**Net spin moment per atom, formation energy and volume per atom for a set of crystals that contain rhenium**

Below are net spin moment per atom, formation energy and volume per atom for 11 crystals that contain rhenium, as obtained from calculations with PBE+U in VASP.

| crystal | structure | net moment per atom (μB) | formation energy (eV/atom) | volume per atom (Å³) |
|---|---|---|---|---|
| Eu2ReB2 | Pnma | 2.89 | 0.30 | 21.7 |
| GdReClO4 | P-1 | 1.14 | -2.61 | 18.4 |
| Gd2Re3Si2Ge2 | P2_1/c | 1.56 | -0.41 | 17.2 |
| Sr2GdReO6 | Fm-3m | 0.90 | -2.94 | 14.9 |
| Ba4NiRe2O12 | R3m | 0.10 | -2.63 | 14.6 |
| EuReBC | Pmmn | 1.74 | 0.08 | 14.4 |
| CrReO3F2 | P2_1/m | 0.43 | -2.29 | 13.9 |
| Ba2NiReO6 | Fm-3m | 0.30 | -2.48 | 13.4 |
| Gd3ReC7 | Cmcm | 1.91 | 0.21 | 12.9 |
| Cr2Re2O9 | Fdd2 | 0.00 | -1.95 | 12.4 |
| Ni2ReO6 | P4_2/mnm | 0.33 | -1.52 | 10.8 |

Crystals with a larger net spin moment per atom tend to have a higher formation energy as well. Sr2GdReO6 and Cr2Re2O9 do not follow this tendency. Sr2GdReO6 has the larger net spin moment per atom (0.90 μB against 0.00 μB), but its formation energy is lower (-2.94 eV/atom against -1.95 eV/atom). Likewise, GdReClO4 has a larger net spin moment per atom than Ni2ReO6 (1.14 μB against 0.33 μB) and yet a formation energy that is lower (-2.61 eV/atom against -1.52 eV/atom). Of all entries, Eu2ReB2 shows the highest formation energy (0.30 eV/atom) and Sr2GdReO6 the lowest (-2.94 eV/atom). Averaged over the 7 entries that contain oxygen, the formation energy is -2.35 eV/atom, compared with 0.04 eV/atom for the rest.